Mean nearest-neighbour distance and surface energy of films with (100) faces that contain copper: calculated values

Each row of the table is one of 10 films with (100) faces that contain copper. The columns give mean nearest-neighbour distance and surface energy, calculated with EAM and the program LAMMPS.

```
crystal       crystal structure    film  mean nearest-neighbour distance (Å)  surface energy (J/m²)
CoCu(100)                  C2/m   8.2 Å                                2.490                   1.69
Ni2Cu(100)               I4/mmm   3.7 Å                                2.498                   3.08
Al4Cu3(100)                C2/m   4.3 Å                                2.522                   1.18
AlCu(100)                  C2/m   5.9 Å                                2.522                   1.54
NiCu5(100)                 C2/m  12.2 Å                                2.526                   1.46
Al3Cu4(100)                C2/m   4.2 Å                                2.539                   1.45
CuAu(100)                  Pmmn   7.0 Å                                2.564                   1.64
CoCuAg2(100)               Ama2   6.5 Å                                2.607                   1.12
Al5Cu(100)                 Cmmm   7.9 Å                                2.608                   1.02
Al6Cu(100)                 C2/m  11.2 Å                                2.619                   0.94
```

Next we compare the mean nearest-neighbour distance with the surface energy. Crystals with a larger mean nearest-neighbour distance mostly have a lower surface energy. An example against the trend is CuAu(100) compared with Al4Cu3(100). With 2.564 Å against 2.522 Å, CuAu(100) has the larger mean nearest-neighbour distance. Its surface energy, however, is higher: 1.64 J/m² against 1.18 J/m².

Split the table into two groups. The 5 crystals that contain aluminium have a mean surface energy of 1.23 J/m². The others have a mean of 1.80 J/m². The surface energy ranges from 0.94 J/m² for Al6Cu(100) to 3.08 J/m² for Ni2Cu(100). So Ni2Cu(100) has the highest value, and Al6Cu(100) has the lowest.